Comparison of crystals with the Heusler structure by Fermi velocity, maximum atomic spin moment and density of states near the Fermi level

This entry collects 13 crystals with the Heusler structure. For each one, the Fermi velocity, maximum atomic spin moment and density of states near the Fermi level were calculated with LAK, and the runs were done in VASP. Be aware that the structures were not relaxed with the same method. The relaxation was done earlier with PBEsol.

```
crystal	mean Fermi velocity (×10⁵ m/s)	max. spin moment of an atom (μB)	DOS within 0.2 eV of the Fermi level (states/eV per atom)
AlCo2Ru	8.8	1.74	0.211
MnRh2Sn	7.3	3.99	0.246
TbGaAg2	7.0	5.82	0.295
MnRh2Ge	6.5	3.90	0.251
MnCo2Si	6.1	3.20	0.263
MnW2Si	6.1	2.72	0.493
FeRu2Sn	5.0	3.37	0.435
FeNi2Si	4.9	3.11	0.517
AlCo2Ag	4.3	1.48	0.650
MnRu2Si	3.7	3.31	0.521
AlCo2Mo	3.0	1.40	0.536
MnFe2Si	2.9	2.35	0.918
MnCoSn2	2.7	3.52	1.035
```

The Fermi velocity mostly runs against the density of states near the Fermi level. Crystals whose density of states near the Fermi level is higher generally show a lower Fermi velocity. A case that breaks the pattern is TbGaAg2. Its density of states near the Fermi level of 0.295 states/eV per atom is higher than the 0.251 states/eV per atom of MnRh2Ge, and yet its Fermi velocity, at 7.0 ×10⁵ m/s, is higher than the 6.5 ×10⁵ m/s of MnRh2Ge. The density of states near the Fermi level spans a range from 0.211 states/eV per atom for AlCo2Ru up to 1.035 states/eV per atom for MnCoSn2, which mark the lowest and highest values in the set.